Point defects in crystals that contain phosphorus, calculated distance to the site's neighbours and change in volume per atom

For 10 point defects in crystals that contain phosphorus, we calculated the distance to the site's neighbours and change in volume per atom with SevenNet-l3i5, using SevenNet. The results are collected in the table below.

```
crystal     crystal structure                                            defect  mean distance to neighbours (Å)  change in volume (%)
TiOsP                   P-62m                                          11.1% Nb                           2.9198                   0.7
Li3P                 P6_3/mmc  5.56% Ge, +2% biaxial strain in the (0001) plane                           2.7071                   0.3
InP               zinc blende                        Na-doped, cell of 32 atoms                           2.6453                   0.5
GaIn2P3                 I-4m2                         S-doped, cell of 30 atoms                           2.6344                   0.5
GaInAsP                   R3m                         S-doped, cell of 28 atoms                           2.5920                   0.2
TaNb3P4                    Cm                                          11.1% Ti                           2.5271                  −0.3
Al3AsP2                 I-4m2                        Ti-doped, cell of 30 atoms                           2.4242                   0.5
Ga6SbAs3P2               P3m1                        Si-doped, cell of 36 atoms                           2.4110                  −0.5
CsMn2P2                I4/mmm                        As-doped, cell of 25 atoms                           2.3915                   0.7
Ga5BP6                   P3m1                        Si-doped, cell of 36 atoms                           2.3743                   0.6
```

Averaged over the 3 crystals that contain arsenic, the change in volume per atom is 0.1 %. For the rest it is 0.4 %. We see no clear connection between the change in volume per atom and the distance to the site's neighbours among these crystals.